For 13 films that contain aluminium, I calculated electron affinity and band gap with PBE0@PBE in GPAW 26.7.0, and the table collects them. Before these runs, all structures were relaxed with PBEsol.

| crystal | crystal structure | film | electron affinity (eV) | band gap (eV) |
|---|---|---|---|---|
| YAlN2(11-20) | P3m1 | 5.2 Å | 1.8 | 3.114 |
| TaAlO4(001) | C2/m | 12.3 Å | 2.0 | 6.520 |
| GaAl3N4(11-20) | P3m1 | 6.3 Å | 2.6 | 4.494 |
| GaAlN2(11-20) | R3m | 9.4 Å | 3.0 | 4.038 |
| AlInP2(11-20) | R3m | 8.0 Å | 3.5 | 2.757 |
| AlGa2As3(010) | Imm2 | 18.1 Å | 3.6 | 2.178 |
| Al2GaAs3(11-20) | P3m1 | 8.0 Å | 3.6 | 2.366 |
| Al2GaAs2P(11-20) | P3m1 | 7.9 Å | 3.7 | 2.440 |
| AlP(11-20) | wurtzite | 5.8 Å | 3.9 | 2.689 |
| Al2S3(0001) | R-3c | 8.2 Å | 3.9 | 4.090 |
| Al2InAsP2(100) | Imm2 | 6.0 Å | 4.4 | 1.798 |
| AlIn2N3(110) | – | 11 Å, Al at the surface | 4.7 | 1.797 |
| Al3AsP2(010) | Imm2 | 5.9 Å | 4.7 | 1.448 |

Mean electron affinity: 4.2 eV for the 3 crystals that contain indium, 3.3 eV for all the others. By and large, the electron affinity is smaller for crystals whose band gap is larger. Not every crystal follows the trend. For AlP(11-20) the band gap is 2.689 eV, larger than the 2.178 eV of AlGa2As3(010), and still its electron affinity (3.9 eV) is larger than that of AlGa2As3(010) (3.6 eV). The same thing happens with Al2S3(0001) and AlInP2(11-20). Although Al2S3(0001) has a larger band gap (4.090 eV vs. 2.757 eV), its electron affinity is larger, with 3.9 eV for Al2S3(0001) against 3.5 eV for AlInP2(11-20).